The table covers 11 point defects in crystals that contain germanium. Their maximum gap near the Fermi level, change in volume per atom and distance to the site's neighbours were obtained from calculations with r2SCAN+rVV10 in VASP 6.6.1.

| crystal | crystal structure | defect | max. gap near the Fermi level (eV) | change in volume (%) | mean distance to neighbours (Å) |
|---|---|---|---|---|---|
| GeBi3SbTe7 | P3m1 | 4.76% As | 0.32 | -2.8 | 2.8216 |
| Ge2Sb2Te5 | P-3m1 | 20% Cl | 0.64 | -2.5 | 2.9261 |
| Sc2Ge2Te5 | P-3m1 | S-doped, cell of 36 atoms | 0.84 | -1.5 | 2.8031 |
| Ge4TeSeS2 | Pm | 6.25% Ga | 0.52 | -1.3 | 2.6874 |
| ScGeBiTe4 | R3m | Ti-doped, cell of 28 atoms | 0.25 | -1.0 | 2.8898 |
| GeSb2Te2Se2 | R3m | S-doped, cell of 28 atoms | 0.61 | -0.6 | 2.9710 |
| GeSb2Te2S2 | R3m | Cu-doped, cell of 28 atoms | 0.22 | 0.1 | 3.0206 |
| GeSb2S4 | R3m | Se-doped, cell of 28 atoms | 0.34 | 1.1 | 2.7760 |
| GeSb2Te4 | R3m | 6.25% I | 0.23 | 1.2 | 3.2392 |
| NaLiSi2Ge2N6 | Cm | 16.7% C | 2.38 | 2.5 | 1.8756 |
| Ge3F8 | P2_1/c | 16.7% P | 2.68 | 3.1 | 1.6211 |

Of all entries, the maximum gap near the Fermi level is largest for Ge3F8 with 16.7% P, at 2.68 eV, and smallest for Cu-doped GeSb2Te2S2, at 0.22 eV. Across the table, the distance to the site's neighbours largely falls as the maximum gap near the Fermi level rises.

The trend does not hold for Ge2Sb2Te5 with 20% Cl compared with Se-doped GeSb2S4. With a maximum gap near the Fermi level of 0.64 eV against 0.34 eV, Ge2Sb2Te5 with 20% Cl still has the larger distance to the site's neighbours, 2.9261 Å against 2.7760 Å. The 8 crystals that contain tellurium have a mean maximum gap near the Fermi level of 0.45 eV. For the others, the mean is 1.80 eV.